### Table of gap between filled and empty levels and substitution energy for point defects in crystals that contain hafnium

Values of gap between filled and empty levels and substitution energy are given for 11 point defects in crystals that contain hafnium. All were calculated with PBE in the unnamed code.

| crystal | crystal structure | defect | gap between filled and empty levels (eV) | substitution energy (eV) |
|---|---|---|---|---|
| HfO2 | Pca2_1 | N-doped, cell of 24 atoms | 0.93 | 5.221 |
| ZrHfTi2O8 | Pmm2 | V-doped, cell of 24 atoms | 0.06 | 2.468 |
| Ba2SrHf3O9 | Cmmm | F-doped, cell of 30 atoms | 0.00 | 1.214 |
| HfSiC2 | P3m1 | Ga-doped, cell of 32 atoms | 0.00 | 1.822 |
| HfSi5C6 | Pm | N-doped, cell of 24 atoms | 0.00 | −0.365 |
| Sr2ZrHfO6 | I4/m | F-doped, cell of 30 atoms | 0.00 | 1.364 |
| SrHfO3 | I4/mcm | Pb-doped, cell of 40 atoms | 4.05 | 4.121 |
| HfPtSi | Pnma | Ta-doped, cell of 24 atoms | 0.00 | 1.172 |
| MgHfSi2O7 | C2 | Cu-doped, cell of 44 atoms | 0.89 | 5.234 |
| HfSi5N8 | Pm | Ce-doped, cell of 42 atoms | 1.51 | 1.716 |
| HfTiO4 | Cm | Pd-doped, cell of 48 atoms | 1.17 | 9.066 |

The table shows a tendency for the substitution energy to be higher in crystals whose gap between filled and empty levels is larger. Against the trend, Ce-doped HfSi5N8, although its gap between filled and empty levels (1.51 eV) is larger than that of Cu-doped MgHfSi2O7 (0.89 eV), has a substitution energy of 1.716 eV, which is lower than the 5.234 eV of Cu-doped MgHfSi2O7.

Defect energies are for neutral defects, with atoms exchanged with the pure elements.